**Computed change in volume per atom, substitution energy and distance to the site's neighbours, bismuth-doped crystals that contain oxygen**

Calculated change in volume per atom, substitution energy and distance to the site's neighbours for 14 bismuth-doped crystals that contain oxygen are tabulated here. Method: r2SCAN, program: unnamed code.

<table>
<tr><th>crystal</th><th>crystal structure</th><th>defect</th><th>change in volume (%)</th><th>substitution energy (eV)</th><th>mean distance to neighbours (Å)</th></tr>
<tr><td>Ag3SeNO3</td><td>R3c</td><td>Bi-doped, cell of 32 atoms</td><td>1.39</td><td>1.362</td><td>2.055</td></tr>
<tr><td>YScSi2O7</td><td>C2</td><td>Bi-doped, cell of 33 atoms</td><td>4.43</td><td>8.343</td><td>2.060</td></tr>
<tr><td>Sc2Ge2O7</td><td>C2/m</td><td>Bi-doped, cell of 33 atoms</td><td>2.09</td><td>4.330</td><td>2.080</td></tr>
<tr><td>MgVO3</td><td>Cmcm</td><td>Bi-doped, cell of 40 atoms</td><td>-0.83</td><td>5.215</td><td>2.090</td></tr>
<tr><td>ScTaO4</td><td>P2/c</td><td>Bi-doped, cell of 24 atoms</td><td>2.01</td><td>8.188</td><td>2.099</td></tr>
<tr><td>PbO2</td><td>Pbcn</td><td>Bi-doped, cell of 24 atoms</td><td>1.25</td><td>-0.542</td><td>2.144</td></tr>
<tr><td>ZrSiGe2O8</td><td>C2/m</td><td>Bi-doped, cell of 48 atoms</td><td>1.16</td><td>8.962</td><td>2.160</td></tr>
<tr><td>Sr2SnO4</td><td>Cmce</td><td>Bi-doped, cell of 28 atoms</td><td>3.82</td><td>3.452</td><td>2.196</td></tr>
<tr><td>BaZrO3</td><td>I4/mcm</td><td>Bi-doped, cell of 40 atoms</td><td>1.39</td><td>8.799</td><td>2.200</td></tr>
<tr><td>Sr4SnO6</td><td>R-3c</td><td>Bi-doped, cell of 44 atoms</td><td>1.73</td><td>3.189</td><td>2.248</td></tr>
<tr><td>MgO2</td><td>Pa-3</td><td>Bi-doped, cell of 48 atoms</td><td>3.95</td><td>5.322</td><td>2.344</td></tr>
<tr><td>In2Si2O7</td><td>C2/m</td><td>Bi-doped, cell of 33 atoms</td><td>1.87</td><td>1.447</td><td>2.369</td></tr>
<tr><td>CaWO4</td><td>I4_1/a</td><td>Bi-doped, cell of 48 atoms</td><td>0.58</td><td>7.063</td><td>2.451</td></tr>
<tr><td>Ba3In2SeO5</td><td>P4/mmm</td><td>Bi-doped, cell of 44 atoms</td><td>1.83</td><td>3.307</td><td>3.925</td></tr>
</table>

The change in volume per atom spans -0.83 % (Bi-doped MgVO3) to 4.43 % (Bi-doped YScSi2O7). Knowing the distance to the site's neighbours of a crystal here says little about its change in volume per atom. Bi-doped Sr2SnO4 (distance to the site's neighbours 2.196 Å, change in volume per atom 3.82 %) and Bi-doped BaZrO3 (distance to the site's neighbours 2.200 Å, change in volume per atom 1.39 %) match in distance to the site's neighbours but not in change in volume per atom.